### Crystals with the zinc-blende structure: calculated volume per atom and density

The following table gives calculated volume per atom and density for 17 crystals with the zinc-blende structure. The calculations used BLYP and were carried out in the unnamed code. Unlike the other columns, the mean atomic mass needs no calculation, since the formula alone determines it.

```json
[
  {"crystal": "YN", "volume per atom (Å³)": 18.94, "density (g/cm³)": 4.5, "mean atomic mass (u)": 51},
  {"crystal": "GaP", "volume per atom (Å³)": 21.94, "density (g/cm³)": 3.8, "mean atomic mass (u)": 50},
  {"crystal": "ZnS", "volume per atom (Å³)": 21.28, "density (g/cm³)": 3.8, "mean atomic mass (u)": 49},
  {"crystal": "InAs", "volume per atom (Å³)": 31.50, "density (g/cm³)": 5.0, "mean atomic mass (u)": 95},
  {"crystal": "HgS", "volume per atom (Å³)": 28.91, "density (g/cm³)": 6.7, "mean atomic mass (u)": 116},
  {"crystal": "SnS", "volume per atom (Å³)": 36.81, "density (g/cm³)": 3.4, "mean atomic mass (u)": 75},
  {"crystal": "ZnSe", "volume per atom (Å³)": 24.95, "density (g/cm³)": 4.8, "mean atomic mass (u)": 72},
  {"crystal": "MgS", "volume per atom (Å³)": 23.71, "density (g/cm³)": 2.0, "mean atomic mass (u)": 28},
  {"crystal": "GaSb", "volume per atom (Å³)": 32.07, "density (g/cm³)": 5.0, "mean atomic mass (u)": 96},
  {"crystal": "AlN", "volume per atom (Å³)": 10.83, "density (g/cm³)": 3.1, "mean atomic mass (u)": 20},
  {"crystal": "BN", "volume per atom (Å³)": 6.07, "density (g/cm³)": 3.4, "mean atomic mass (u)": 12},
  {"crystal": "CdSe", "volume per atom (Å³)": 31.53, "density (g/cm³)": 5.0, "mean atomic mass (u)": 96},
  {"crystal": "GaN", "volume per atom (Å³)": 12.17, "density (g/cm³)": 5.7, "mean atomic mass (u)": 42},
  {"crystal": "BeTe", "volume per atom (Å³)": 23.77, "density (g/cm³)": 4.8, "mean atomic mass (u)": 68},
  {"crystal": "CdTe", "volume per atom (Å³)": 38.67, "density (g/cm³)": 5.2, "mean atomic mass (u)": 120},
  {"crystal": "GaAs", "volume per atom (Å³)": 25.17, "density (g/cm³)": 4.8, "mean atomic mass (u)": 72},
  {"crystal": "AlAs", "volume per atom (Å³)": 24.34, "density (g/cm³)": 3.5, "mean atomic mass (u)": 51}
]
```

In most rows, a higher mean atomic mass is paired with a larger volume per atom. Treat this as a tendency, not a rule. When HgS and SnS are compared, the tendency is reversed: HgS has the higher mean atomic mass, 116 u against 75 u, yet its volume per atom is smaller, 28.91 Å³ against 36.81 Å³. A second exception is YN, which has a higher mean atomic mass than MgS (51 u against 28 u), yet its volume per atom is smaller than that of MgS (18.94 Å³ against 23.71 Å³).